## Calculated minimum optical phonon frequency, formation energy and mean nearest-neighbour distance of crystals that contain selenium

The table lists the minimum optical phonon frequency, formation energy and mean nearest-neighbour distance of 9 crystals that contain selenium, calculated with BEEF-vdW in VASP.

```
crystal,structure,min. optical phonon at Γ (cm⁻¹),formation energy (eV/atom),mean nearest-neighbour distance (Å)
Zr3Te5Se,R3,62.72,-0.94,2.83
BaYSe2F,P4/mmm,45.36,-2.63,2.72
AlGaIn2Se4,I-42m,-26.93,-0.62,2.64
Mg2AlAgSe4,I-42m,43.87,-0.96,2.50
Sb2SeO2,I4/mmm,-96.98,-0.89,2.47
Y2Si2Se7,C2/m,-131.99,-0.89,2.39
TiZnCu2Se2S2,Fmm2,61.12,-0.70,2.35
As2SeO2,I4/mmm,-213.47,-0.46,2.33
P2SeO2,I4/mmm,-423.40,-0.14,2.22
```

The table shows a broad positive relation between mean nearest-neighbour distance and minimum optical phonon frequency: a larger mean nearest-neighbour distance usually accompanies a higher minimum optical phonon frequency. Counter to this, AlGaIn2Se4 combines a larger mean nearest-neighbour distance than TiZnCu2Se2S2 (2.64 Å against 2.35 Å) with a lower minimum optical phonon frequency (−26.93 cm⁻¹ against 61.12 cm⁻¹).

In the table of phonon frequencies, negative values denote imaginary frequencies. An imaginary frequency indicates that the structure is not stable in this form. Calculations of this kind do not show whether all of these crystals can be made. Some of them exist only on paper.